The table lists outward shift of the neighbours and maximum shift of a host atom for 12 gallium vacancies, calculated with r2SCAN in VASP 6.6.1.

| crystal | crystal structure | defect | mean outward shift of neighbours (Å) | max. shift of a host atom (Å) |
|---|---|---|---|---|
| Ga5In3N8 | P3m1 | Ga vacancy (site 1 of 5), cell of 47 atoms | 0.318 | 0.352 |
| AlGa3AsP3 | P3m1 | Ga vacancy (next to 3 As and 1 P), cell of 31 atoms | -0.106 | 0.164 |
| Ga2B3N5 | Cm | Ga vacancy (site 2 of 2), cell of 29 atoms | 0.046 | 0.168 |
| GaSb | zinc blende | Ga vacancy, cell of 31 atoms | -0.333 | 0.333 |
| Ga2InAs3 | P3m1 | Ga vacancy (site 1 of 4), cell of 35 atoms | -0.095 | 0.114 |
| MgScGaO4 | Imma | Ga vacancy, cell of 27 atoms | 0.279 | 0.316 |
| AlGa2Sb3 | P3m1 | Ga vacancy (site 1 of 2), cell of 23 atoms | -0.216 | 0.262 |
| Ga6Sb3As2P | Cm | Ga vacancy (site 2 of 6), cell of 23 atoms | -0.250 | 0.364 |
| Al3Ga2InN6 | Cm | Ga vacancy (site 1 of 2), cell of 23 atoms | 0.232 | 0.282 |
| Ga2SbAs | P-4m2 | Ga vacancy, cell of 31 atoms | -0.275 | 0.468 |
| Ga2O3 | Ia-3 | Ga vacancy (site 1 of 2), cell of 39 atoms | 0.126 | 0.200 |
| Al2Ga3InN6 | Pm | Ga vacancy (site 1 of 3), cell of 23 atoms | 0.223 | 0.246 |

The outward shift of the neighbours and the maximum shift of a host atom show no clear relation in this table.